The table lists the outward shift of the neighbours and maximum shift of a host atom of 11 point defects in crystals that contain tellurium. All values were calculated with PBEsol in Quantum ESPRESSO 7.5.

| crystal | crystal structure | defect | mean outward shift of neighbours (Å) | max. shift of a host atom (Å) |
|---|---|---|---|---|
| Zn2TeS | P3m1 | Te-on-Zn antisite (site 6 of 6), cell of 36 atoms | 0.3 | 0.35 |
| MgPb2Te2Se | P3m1 | Se-on-Pb antisite (next to 3 Se and 3 Te), cell of 24 atoms | 0.1 | 0.32 |
| Ge2Sb2Te5 | Cm | Sb-on-Ge antisite (site 2 of 2), cell of 36 atoms | 0.1 | 0.16 |
| Hg6Te5S | P3m1 | Te-on-Hg antisite (site 3 of 6), cell of 36 atoms | 0.0 | 0.25 |
| TlCu2Te2 | I4/mmm | Tl-on-Te antisite, cell of 25 atoms | 0.0 | 0.19 |
| Hg6Te3Se2S | P3m1 | Se vacancy (site 2 of 2), cell of 35 atoms | 0.0 | 1.93 |
| Pb2TeSe | R-3m | Se vacancy, cell of 27 atoms | −0.1 | 0.08 |
| Zn2HgTe2Se | I-4m2 | Te vacancy, cell of 29 atoms | −0.2 | 0.96 |
| MgMnTe2 | P3m1 | Mg vacancy (site 1 of 3), cell of 35 atoms | −0.3 | 0.26 |
| CdHg3Te4 | P-43m | Hg vacancy, cell of 31 atoms | −0.3 | 0.31 |
| Zn2CdHg3Te6 | P3m1 | Hg vacancy (site 1 of 3), cell of 35 atoms | −0.3 | 0.36 |

At 1.93 Å, the maximum shift of a host atom of the Se vacancy in Hg6Te3Se2S is the largest in the set. The maximum shift of a host atom of the Se vacancy in Pb2TeSe is the smallest, at 0.08 Å. Across the table, the maximum shift of a host atom does not predict the outward shift of the neighbours in any clear way. Averaged over the 4 crystals that contain selenium, the maximum shift of a host atom is 0.82 Å. The other crystals average 0.27 Å.